**Boron-doped crystals: change in volume per atom, maximum atomic spin moment and maximum gap near the Fermi level**

Here we compare 13 boron-doped crystals. We calculate their change in volume per atom, maximum atomic spin moment and maximum gap near the Fermi level with r2SCAN, using the unnamed code.

| crystal | crystal structure | defect | change in volume (%) | max. spin moment of an atom (μB) | max. gap near the Fermi level (eV) |
|---|---|---|---|---|---|
| Ba3SiO5 | I4/mcm | B-doped, cell of 72 atoms | -1.0 | 0.079 | 4.1 |
| AlWO4 | C2/m | B-doped, cell of 36 atoms | 2.3 | 0.294 | 0.6 |
| Si3GeO8 | C2 | B-doped, cell of 48 atoms | -3.1 | 0.268 | 5.1 |
| CaGe2O5 | Pbam | B-doped, cell of 32 atoms | 0.8 | 0.449 | 1.5 |
| ScGaSiGeO7 | P1 | B-doped, cell of 44 atoms | -2.5 | 0.457 | 3.4 |
| Y2Si2O7 | C2/m | B-doped, cell of 33 atoms | -1.7 | 0.556 | 4.3 |
| CsCSN | Pnma | B-doped, cell of 32 atoms | 0.3 | 0.288 | 3.8 |
| Th2SiGeO8 | I-4m2 | B-doped, cell of 48 atoms | -2.0 | 0.172 | 4.6 |
| ZrSiC2 | P3m1 | B-doped, cell of 48 atoms | 1.0 | 0.184 | 0.5 |
| ZrSiO4 | I4_1/amd | B-doped, cell of 48 atoms | -1.2 | 0.181 | 4.7 |
| ZrHfSi2O8 | I-4m2 | B-doped, cell of 48 atoms | -1.2 | 0.164 | 4.8 |
| In2Ge2O7 | Fd-3m | B-doped, cell of 44 atoms | 0.6 | 0.418 | 1.3 |
| Mg2GeO4 | spinel | B-doped, cell of 56 atoms | -1.8 | 0.177 | 3.7 |

- The change in volume per atom ranges from -3.1 % for B-doped Si3GeO8 to 2.3 % for B-doped AlWO4.
- The maximum gap near the Fermi level and the change in volume per atom mostly move in opposite directions in this table.
- Compare B-doped ZrSiO4 and B-doped ScGaSiGeO7. The maximum gap near the Fermi level of B-doped ZrSiO4 is larger, 4.7 eV against 3.4 eV, but its change in volume per atom is larger: -1.2 % against -2.5 %.
- We find a further counterexample in B-doped ZrHfSi2O8 and B-doped Mg2GeO4. The maximum gap near the Fermi level of B-doped ZrHfSi2O8 is larger (4.8 eV compared with 3.7 eV), but the change in volume per atom of B-doped ZrHfSi2O8 is larger than that of B-doped Mg2GeO4, at -1.2 % against -1.8 %.
- The mean change in volume per atom comes to -1.5 % for the 8 crystals that contain silicon, against 0.4 % for the rest.